## Calculated effective hole mass and band gap across crystals that contain phosphorus

Here we compare 8 crystals that contain phosphorus by their effective hole mass and band gap. Every value comes from a PBE calculation in Quantum ESPRESSO 7.5.

\begin{tabular}{lrrr}
\hline
crystal & structure & hole mass (mₑ) & band gap (eV) \\
\hline
InBSbP & R3m & 0.131 & 0.48 \\
Al5As4P & R3m & 0.257 & 1.43 \\
Al4SbAs2P & R3m & 0.259 & 0.57 \\
Al4GaInB2P8 & Pm & 0.295 & 0.70 \\
BPC2 & P222\_1 & 0.299 & 0.79 \\
AlB5P6 & Cm & 0.305 & 0.99 \\
Al10SbAsP8 & Pm & 0.318 & 0.43 \\
Sr4P2O & I4/mmm & 0.626 & 1.24 \\
\hline
\end{tabular}

This set of crystals reveals no clear connection between the band gap and the effective hole mass.

Measured band gaps are usually larger than those that PBE predicts. Some of these crystals exist only on paper, and calculations of this kind do not reveal which of them can be made.